**Results for crystals that contain selenium: elastic constant C13, transverse speed of sound, minimum optical phonon frequency and elastic constant C12**

Here we report calculated elastic constant C13, transverse speed of sound, minimum optical phonon frequency and elastic constant C12 for 11 crystals that contain selenium. All values come from PET-OMat-S calculations run in UPET 0.3.1.

```
crystal       structure  C13 (GPa)  transverse speed of sound (km/s)  min. optical phonon at Γ (cm⁻¹)  C12 (GPa)
CoPdSe2            R-3m         80                               1.9                               71         55
GeSn2Te2Se        P-3m1         35                               2.0                              −58         20
Ni2SeS            P-6m2         96                               1.6                               97        107
Mg2Hg6Te6SeS        R3m         21                               1.4                               12         24
Ni2HgSe3          P-3m1         26                               1.5                               50         34
Ba2CuMoSe6         I4/m         26                               1.7                              −61         38
Hg8Te3Se4S         P3m1         26                               1.3                               12         32
Cd5TeSe2S2        I-4m2         39                               1.8                               31         26
Al2CuAsSe2        I-4m2         51                               2.7                               66         30
MgCd4Se5            R3m         30                               1.8                               25         35
Zn3Hg5SeS7         P3m1         38                               1.8                               17         39
```

At the top end of the minimum optical phonon frequency values sits Ni2SeS with 97 cm⁻¹. At the bottom end is Ba2CuMoSe6 with −61 cm⁻¹. Crystals with a higher elastic constant C13 tend to have a higher minimum optical phonon frequency as well, though not necessarily without exceptions. One departure concerns GeSn2Te2Se and Ni2HgSe3. With 35 GPa, GeSn2Te2Se has a higher elastic constant C13 than Ni2HgSe3 with 26 GPa, but its minimum optical phonon frequency is lower: −58 cm⁻¹ compared with 50 cm⁻¹.

We list imaginary phonon frequencies as negative numbers in the table. Any negative entry therefore shows that the structure is unstable in this form.